# Films that contain caesium: computed band gap, mean nearest-neighbour distance, ionisation energy and electron affinity

Each row is one of 7 films that contain caesium. The columns hold the band gap, mean nearest-neighbour distance, ionisation energy and electron affinity. We calculated them in SIESTA with LDA.

<table>
<tr><th>crystal</th><th>film</th><th>band gap (eV)</th><th>mean nearest-neighbour distance (Å)</th><th>ionisation energy (eV)</th><th>electron affinity (eV)</th></tr>
<tr><td>CsCl(110)</td><td>14 Å, Cl at the surface</td><td>4.9</td><td>3.377</td><td>5.327</td><td>0.4</td></tr>
<tr><td>Cs5Br2Cl3(110)</td><td>14 Å, Br at the surface</td><td>4.4</td><td>3.432</td><td>5.202</td><td>0.8</td></tr>
<tr><td>Cs5I2Cl3(110)</td><td>14 Å, I at the surface</td><td>3.4</td><td>3.443</td><td>5.002</td><td>1.6</td></tr>
<tr><td>CsI(110)</td><td>10 Å, Cs at the surface</td><td>3.4</td><td>3.746</td><td>4.811</td><td>1.4</td></tr>
<tr><td>CsRb2I3(110)</td><td>10 Å, Rb at the surface</td><td>3.0</td><td>3.674</td><td>4.950</td><td>2.0</td></tr>
<tr><td>CsK2I3(110)</td><td>10 Å, K at the surface</td><td>2.8</td><td>3.610</td><td>5.091</td><td>2.3</td></tr>
<tr><td>CsTl2I3(110)</td><td>10 Å, Tl at the surface</td><td>1.7</td><td>3.560</td><td>5.693</td><td>4.0</td></tr>
</table>

The largest band gap belongs to CsCl(110) (4.9 eV). The smallest band gap belongs to CsTl2I3(110) (1.7 eV). Crystals with a larger band gap tend to have a smaller electron affinity. The mean band gap is 4.2 eV for the 3 crystals that contain chlorine. It is 2.7 eV for all the others.